## Distance to the site's neighbours and change in volume per atom of point defects in crystals that contain carbon

Listed here are 7 point defects in crystals that contain carbon together with their distance to the site's neighbours and change in volume per atom. The calculations used rVV10 as implemented in the unnamed plane-wave code.

```
crystal  crystal structure                                             defect  mean distance to neighbours (Å)  change in volume (%)
HgCN2               P2_1/c                         As-doped, cell of 32 atoms                             1.91                   7.3
C                     R-3m                                            1.92% S                             1.73                   3.3
GeSn6C5               P3m1                          N-doped, cell of 36 atoms                             2.27                   0.4
SnC                 P6_3mc  6.25% V, +0.8% biaxial strain in the (0001) plane                             2.03                  -0.8
Ti2Te2C             I4/mmm                         As-doped, cell of 25 atoms                             2.62                  -1.1
B2TeC                  R3m                         Se-doped, cell of 28 atoms                             2.01                  -1.5
SrC2                I4/mmm                          Y-doped, cell of 24 atoms                             2.76                  -4.5
```

- At the top of the range in change in volume per atom stands As-doped HgCN2 with 7.3 %. At the bottom stands Y-doped SrC2 with -4.5 %.
- On the whole, change in volume per atom runs against distance to the site's neighbours: where the distance to the site's neighbours is larger, the change in volume per atom tends to be smaller.
- The trend does not hold for N-doped GeSn6C5 and Se-doped B2TeC. Although the distance to the site's neighbours of N-doped GeSn6C5 is larger (2.27 Å versus 2.01 Å), its change in volume per atom is larger (0.4 % versus -1.5 %).